Calculated densities of states near the Fermi level for crystals that contain platinum

Below you find the densities of states near the Fermi level for 19 crystals that contain platinum. The numbers are calculated values. We used PBE in FLEUR MaX-R8.1. We did not relax the structures with the same method. That step was done with PBEsol. Unlike the other columns, the mean atomic mass depends only on the formula. Keep in mind that these calculations do not show whether every crystal here can be made. Some of them exist only on paper.

| crystal | DOS within 0.2 eV of the Fermi level (states/eV per atom) | mean atomic mass (u) |
|---|---|---|
| CoNiPtW (Pmmm) | 1.314 | 124.14 |
| TiCo3Pt3Mo (P-4m2) | 0.723 | 113.23 |
| La2AuPt (Amm2) | 0.823 | 167.47 |
| Pt3IrSi4 (Pm) | 0.226 | 111.22 |
| FeNiPdPt (Pmmm) | 0.828 | 104.01 |
| PtIrSi (half-Heusler) | 0.290 | 138.46 |
| Pt4Si3Ge (Pm) | 0.230 | 117.15 |
| ScZrPt4 (F-43m) | 0.700 | 152.75 |
| AgPt (Pm) | 0.582 | 151.48 |
| AgPt (WC type) | 0.386 | 151.48 |
| Ni2PtRu (R-3m) | 1.321 | 103.38 |
| AuPt (R-3m) | 0.578 | 196.03 |
| FeNiPt2 (P4/mmm) | 0.840 | 126.17 |
| NiPt2Ru (P4/mmm) | 1.522 | 137.48 |
| CuPt7 (Fm-3m) | 1.162 | 178.64 |
| NiPtSi2 (Pmc2_1) | 0.237 | 77.49 |
| PtS (NiAs type) | 0.552 | 113.57 |
| Al4Ni3Pt (Pm) | 0.356 | 59.89 |
| AlCd3Pt3As (Pmm2) | 0.279 | 128.05 |

In this table, the mean atomic mass and the density of states near the Fermi level show no clear relation. The 4 crystals that contain silicon have a mean density of states near the Fermi level of 0.246 states/eV per atom. For the others the mean is 0.798 states/eV per atom. The density of states near the Fermi level spans a range from 0.226 states/eV per atom for Pt3IrSi4 to 1.522 states/eV per atom for NiPt2Ru. FeNiPt2 and AlCd3Pt3As have nearly the same mean atomic mass, 126.17 u and 128.05 u. Their density of states near the Fermi level differs clearly: 0.840 states/eV per atom against 0.279 states/eV per atom.